### Exercise: gap between filled and empty levels and defect formation energy across point defects in crystals that contain tin

The table below lists the calculated gap between filled and empty levels and defect formation energy of 10 point defects in crystals that contain tin, obtained with r2SCAN in GPAW 26.7.0.

```
crystal     crystal structure                                             defect  gap between filled and empty levels (eV)  defect formation energy (eV)
Si9Sn                     R3m  Sn-on-Si antisite (site 6 of 9), cell of 30 atoms                                     0.146                         -0.29
Si7GeSn2                 Imm2  Ge-on-Si antisite (site 4 of 7), cell of 30 atoms                                     0.075                          0.00
TiSn3SeS7                  Cm                   S interstitial, cell of 25 atoms                                     0.559                          0.77
GeSnSeS                   R3m                  Se interstitial, cell of 29 atoms                                     0.306                          1.36
SnPb4TeSe4                 Cm         Pb vacancy (site 4 of 4), cell of 29 atoms                                     0.000                          1.76
GeSnTeSe                  R3m                Te-on-Sn antisite, cell of 28 atoms                                     0.000                          1.82
Si4GeSnN8                  Pm  Ge-on-Si antisite (site 1 of 4), cell of 28 atoms                                     3.307                          2.26
Si5Ge7Sn2                Imm2         Ge vacancy (site 2 of 4), cell of 27 atoms                                     0.000                          2.26
Si3Sn                     R3m                       Sn vacancy, cell of 27 atoms                                     0.000                          3.49
Sr2SnS4                  Ama2                       Sn vacancy, cell of 27 atoms                                     1.587                          3.94
```

If the crystals are sorted by defect formation energy, the gap between filled and empty levels column does not follow in any clear way. The defect formation energy ranges from -0.29 eV for the Sn-on-Si antisite in Si9Sn up to 3.94 eV for the Sn vacancy in Sr2SnS4.

Here the defects carry no charge, and the energies assume atoms are exchanged with the pure elements.